**Debye temperature and elastic constant C44 computed for crystals of three elements**

The table below lists the Debye temperature and elastic constant C44 of 6 crystals of three elements, calculated with PBE in VASP.

<table>
<tr><th>crystal</th><th>structure</th><th>elastic Debye temperature (K)</th><th>C44 (GPa)</th></tr>
<tr><td>K2SnF6</td><td>P-3m1</td><td>214.1</td><td>5</td></tr>
<tr><td>In4P3N</td><td>P-43m</td><td>296.4</td><td>42</td></tr>
<tr><td>Ta2W2Mo</td><td>I4mm</td><td>329.4</td><td>94</td></tr>
<tr><td>TiFeTe</td><td>half-Heusler</td><td>404.3</td><td>63</td></tr>
<tr><td>PbZrO3</td><td>cubic perovskite</td><td>427.5</td><td>64</td></tr>
<tr><td>Be3HgO4</td><td>I-42m</td><td>535.6</td><td>88</td></tr>
</table>

Crystals with a higher Debye temperature tend to have a higher elastic constant C44 as well. An exception: PbZrO3 has a higher Debye temperature than Ta2W2Mo (427.5 K and 329.4 K), but the elastic constant C44 of PbZrO3, 64 GPa, is lower than that of Ta2W2Mo, 94 GPa. Reading down the elastic constant C44 column, the highest value is that of Ta2W2Mo, 94 GPa, and the lowest value is that of K2SnF6, 5 GPa.